Crystals of space group I-4, computed transverse speed of sound and volume per atom

This table holds calculated transverse speed of sound and volume per atom for 13 crystals of space group I-4. The calculations used SevenNet-0 as implemented in SevenNet.

| crystal | transverse speed of sound (km/s) | volume per atom (Å³) |
|---|---|---|
| Cu2SnPbTe4 | 1.048 | 33.5 |
| ZnCdSi2Bi4 | 0.936 | 33.2 |
| CuAgHgSnTe4 | 1.178 | 33.0 |
| Cd2SiGeAs4 | 1.721 | 25.7 |
| Mg2SiGeAs4 | 2.119 | 24.8 |
| MgCdSi2As4 | 2.178 | 24.6 |
| MgZnGaAgS4 | 2.334 | 21.9 |
| TlCu2BSe4 | 1.422 | 21.7 |
| Si9Ge | 4.199 | 20.7 |
| Si9C | 4.017 | 18.1 |
| Zn4SiGeO8 | 2.870 | 12.2 |
| CaMgNi4O8 | 2.127 | 11.0 |
| YTaGe2O8 | 3.185 | 10.9 |

Range of the transverse speed of sound: from 0.936 km/s for ZnCdSi2Bi4 to 4.199 km/s for Si9Ge. Where the transverse speed of sound is higher, the volume per atom is usually smaller. Compare Si9Ge and CaMgNi4O8: transverse speed of sound 4.199 km/s against 2.127 km/s, volume per atom 20.7 Å³ against 11.0 Å³. Despite the higher transverse speed of sound, Si9Ge has the larger volume per atom. Mg2SiGeAs4 and TlCu2BSe4 also go against the tendency. The transverse speed of sound of Mg2SiGeAs4 is higher (2.119 km/s vs. 1.422 km/s), but its volume per atom (24.8 Å³) is larger than that of TlCu2BSe4 (21.7 Å³). Averaged over the 3 crystals that contain copper, the transverse speed of sound is 1.216 km/s. Averaged over the others, it is 2.569 km/s. The results do not establish that every crystal can be made. Some of them exist only on paper.